This table holds the minimum direct gap, mean nearest-neighbour distance and density of 10 crystals of three elements, calculated with LDA in SIESTA. Mean atomic mass is taken from the formula and is not an output of the runs.

```
crystal,structure,minimum direct gap (eV),mean nearest-neighbour distance (Å),density (g/cm³),mean atomic mass (u)
Al2HgS4,spinel,1.64,2.42,4.8,54.68
GaAlAs2,R3m,0.88,2.45,4.5,61.64
LiGaTe2,I-42d,1.74,2.64,4.8,82.97
KIn2Cl3,Immm,1.91,3.05,3.6,62.51
Ca2SnO4,Pbam,2.79,2.15,4.9,37.55
Pb2TeS,Pm,0.48,2.90,8.0,143.51
Ca4PI5,I4/mmm,1.87,2.92,3.8,82.58
AlIn2N3,Imm2,0.82,1.97,6.2,49.77
CoSbS,P2_13,0.68,2.34,7.6,70.92
LiTaO3,cubic perovskite,3.04,2.11,6.6,47.18
```

Sorting by mean nearest-neighbour distance roughly sorts by mean atomic mass too, since larger mean nearest-neighbour distances tend to come with higher mean atomic masses. I note KIn2Cl3 against LiGaTe2 as an exception: the mean nearest-neighbour distance is 3.05 Å vs. 2.64 Å, so the mean nearest-neighbour distance of KIn2Cl3 is larger, while its mean atomic mass, 62.51 u, is lower than the 82.97 u I get for LiGaTe2. KIn2Cl3 has the largest mean nearest-neighbour distance in the table, 3.05 Å, and AlIn2N3 has the smallest mean nearest-neighbour distance, 1.97 Å.

With LDA the volumes usually come out slightly smaller than measured, and the densities slightly too high as a result.